Calculated with B3LYP in VASP 6.6.1, the band gaps of 7 crystals of four elements are summarized in the following table. Prior to these calculations, all structures were relaxed with PBEsol. The mean atomic mass is not a calculated quantity but follows directly from the chemical formula.

| crystal | mean atomic mass (u) | band gap (eV) |
|---|---|---|
| Li2H2SeO5 (P2_1) | 17.49 | 6.4 |
| Hf2SiSnO8 (I-4m2) | 52.65 | 5.6 |
| ZrTiPb2O6 (Amm2) | 64.95 | 3.9 |
| Mg2CdTe2Se (P3m1) | 82.53 | 2.4 |
| MgGaSe2I (P2/m) | 75.77 | 1.6 |
| LiIn3Sb2Te2 (P-4m2) | 106.27 | 1.3 |
| YScGaAu (P-43m) | 100.14 | 0.0 |

Among the crystals listed, the largest band gap is found for Li2H2SeO5, at 6.4 eV, while YScGaAu has the smallest, at 0.0 eV. With few exceptions, the band gap is smaller where the mean atomic mass is higher. Exceptions do occur. Mg2CdTe2Se has a higher mean atomic mass than MgGaSe2I (82.53 u against 75.77 u), yet its band gap is larger (2.4 eV against 1.6 eV). Of the crystals in the table, 3 contain oxygen. Their mean band gap is 5.3 eV, whereas that of the others is 1.3 eV.

Not all of these crystals are necessarily accessible, since calculations of this kind do not address whether they can be made, and some exist only on paper.